Table of crystals of space group P4/mmm with elastic constant C13, Poisson's ratio, transverse speed of sound and mean nearest-neighbour distance

Here are 16 crystals of space group P4/mmm with their elastic constant C13, Poisson's ratio, transverse speed of sound and mean nearest-neighbour distance. These values come from PET-OMat-S calculations run in UPET 0.3.1.

| crystal | C13 (GPa) | Poisson's ratio | transverse speed of sound (km/s) | mean nearest-neighbour distance (Å) |
|---|---|---|---|---|
| Rb2GaTlCl6 | 11 | 0.3238 | 1.54 | 2.8174 |
| CsHg4As3 | 16 | 0.3517 | 0.93 | 2.9458 |
| K2FeAuH6 | 17 | 0.2133 | 2.37 | 1.9244 |
| CaPbBi2 | 34 | 0.3844 | 1.04 | 3.4899 |
| La2CuPd | 50 | 0.4020 | 1.27 | 3.1741 |
| In4NiPd | 56 | 0.3396 | 1.80 | 2.7287 |
| MnAl2Ag | 70 | 0.2758 | 3.08 | 2.6390 |
| K2TiWO6 | 71 | 0.2181 | 4.47 | 2.1030 |
| Zr2TiNbN4 | 125 | 0.2873 | 4.27 | 2.2426 |
| NiCu2Ag | 129 | 0.3503 | 2.24 | 2.6269 |
| HfVCu2O4 | 132 | 0.4006 | 2.20 | 2.1820 |
| Fe4CoNi5 | 139 | 0.2883 | 3.16 | 2.4904 |
| Mn2Fe5Co3 | 150 | 0.3059 | 3.13 | 2.4484 |
| TiMoN2 | 151 | 0.3645 | 3.40 | 2.1386 |
| NbGaCo2 | 152 | 0.3255 | 2.87 | 2.5413 |
| FeNi2Mo | 161 | 0.3064 | 3.15 | 2.5335 |

There is a general tendency for the mean nearest-neighbour distance to be smaller when the transverse speed of sound is higher, but it is a tendency, not a strict rule. Fe4CoNi5 and K2FeAuH6 go against the trend. The transverse speed of sound is higher for Fe4CoNi5 (3.16 km/s versus 2.37 km/s), but the mean nearest-neighbour distance of Fe4CoNi5 (2.4904 Å) is larger than that of K2FeAuH6 (1.9244 Å).